### Maximum gap near the Fermi level and substitution energy of point defects in crystals that contain gallium from calculation

The maximum gap near the Fermi level and substitution energy in this table belong to 11 point defects in crystals that contain gallium and result from calculations with PBE+D3(BJ) in VASP 6.6.1.

```json
[
  {"crystal": "Ga4Se3S", "crystal structure": "P3m1", "defect": "Hg-doped, cell of 48 atoms", "max. gap near the Fermi level (eV)": 0.518, "substitution energy (eV)": 1.402},
  {"crystal": "GaInS2", "crystal structure": "R3m", "defect": "Sn-doped, cell of 28 atoms", "max. gap near the Fermi level (eV)": 0.472, "substitution energy (eV)": 1.369},
  {"crystal": "GaSe", "crystal structure": "R3m", "defect": "P-doped, cell of 28 atoms", "max. gap near the Fermi level (eV)": 0.508, "substitution energy (eV)": 1.347},
  {"crystal": "Ga3InSe4", "crystal structure": "P3m1", "defect": "Sn-doped, cell of 48 atoms", "max. gap near the Fermi level (eV)": 0.395, "substitution energy (eV)": 1.075},
  {"crystal": "Ga2SeS", "crystal structure": "P3m1", "defect": "Te-doped, cell of 32 atoms", "max. gap near the Fermi level (eV)": 1.011, "substitution energy (eV)": 0.955},
  {"crystal": "Ga3Te2Se", "crystal structure": "C2/m", "defect": "Cd-doped, cell of 36 atoms", "max. gap near the Fermi level (eV)": 0.664, "substitution energy (eV)": 0.684},
  {"crystal": "Ga2CS", "crystal structure": "R3m", "defect": "Se-doped, cell of 28 atoms", "max. gap near the Fermi level (eV)": 0.888, "substitution energy (eV)": 0.607},
  {"crystal": "Ga4SeS3", "crystal structure": "P3m1", "defect": "Cl-doped, cell of 32 atoms", "max. gap near the Fermi level (eV)": 0.912, "substitution energy (eV)": 0.591},
  {"crystal": "GaS", "crystal structure": "R-3m", "defect": "In-doped, cell of 28 atoms", "max. gap near the Fermi level (eV)": 1.358, "substitution energy (eV)": 0.387},
  {"crystal": "Ga4TeSe3", "crystal structure": "P3m1", "defect": "Al-doped, cell of 32 atoms", "max. gap near the Fermi level (eV)": 0.446, "substitution energy (eV)": -0.010},
  {"crystal": "GaInSe2", "crystal structure": "P-6m2", "defect": "Al-doped, cell of 32 atoms", "max. gap near the Fermi level (eV)": 0.482, "substitution energy (eV)": -0.230}
]
```

Of all entries, Hg-doped Ga4Se3S shows the highest substitution energy (1.402 eV) and Al-doped GaInSe2 the lowest (-0.230 eV). Knowing the substitution energy of a crystal here tells you little about its maximum gap near the Fermi level. Each defect carries no charge. Atoms that enter or leave the crystal come from or go to the pure elements.